Comparison of crystals that contain iron by degree of spin polarisation near the Fermi level, net spin moment per atom and volume per atom

For 15 crystals that contain iron, the degree of spin polarisation near the Fermi level, net spin moment per atom and volume per atom given below were calculated with PBE in SIESTA.

<table>
<tr><th>crystal</th><th>structure</th><th>degree of spin polarisation (%)</th><th>net moment per atom (μB)</th><th>volume per atom (Å³)</th></tr>
<tr><td>FeCoNi5Pd</td><td>P4/mmm</td><td>77</td><td>1.07</td><td>11.658</td></tr>
<tr><td>Fe3Co2Pt</td><td>P-3m1</td><td>73</td><td>2.15</td><td>12.597</td></tr>
<tr><td>Fe3Ag</td><td>Cu3Au type</td><td>72</td><td>2.04</td><td>13.397</td></tr>
<tr><td>FeCo5</td><td>P-3m1</td><td>71</td><td>1.81</td><td>11.083</td></tr>
<tr><td>Fe2CoPd</td><td>Cmmm</td><td>68</td><td>1.90</td><td>12.707</td></tr>
<tr><td>Fe4Co2NiPt</td><td>C2/m</td><td>64</td><td>1.87</td><td>12.094</td></tr>
<tr><td>FeAu7</td><td>Im-3m</td><td>57</td><td>0.42</td><td>17.357</td></tr>
<tr><td>MnFe2</td><td>Fmmm</td><td>52</td><td>1.77</td><td>11.284</td></tr>
<tr><td>Ti2MnFe</td><td>P4/mmm</td><td>50</td><td>0.15</td><td>13.175</td></tr>
<tr><td>FePt</td><td>P4/mmm</td><td>47</td><td>1.69</td><td>14.116</td></tr>
<tr><td>SrCaFe2Bi4</td><td>P4mm</td><td>47</td><td>0.76</td><td>27.883</td></tr>
<tr><td>FePd2Pt</td><td>Pmmm</td><td>41</td><td>1.02</td><td>14.802</td></tr>
<tr><td>FePdIr6</td><td>P4/mmm</td><td>28</td><td>0.33</td><td>14.277</td></tr>
<tr><td>LaFe3Sn2</td><td>P6/mmm</td><td>14</td><td>1.08</td><td>19.660</td></tr>
<tr><td>FePt5</td><td>P-3m1</td><td>4</td><td>0.62</td><td>15.146</td></tr>
</table>

No crystal in the table exceeds SrCaFe2Bi4 in volume per atom, at 27.883 Å³, and none falls below FeCo5, at 11.083 Å³. The volume per atom broadly decreases as the degree of spin polarisation near the Fermi level increases across the table. One departure from this trend concerns Fe3Ag and MnFe2. Although the degree of spin polarisation near the Fermi level of Fe3Ag is higher (72 % versus 52 %), its volume per atom is larger (13.397 Å³ versus 11.284 Å³). Of the crystals listed, 5 contain cobalt. Their volume per atom averages 12.028 Å³, that of the others 16.110 Å³. Calculations of this kind do not show whether all of these crystals can be made, and some of them exist only on paper.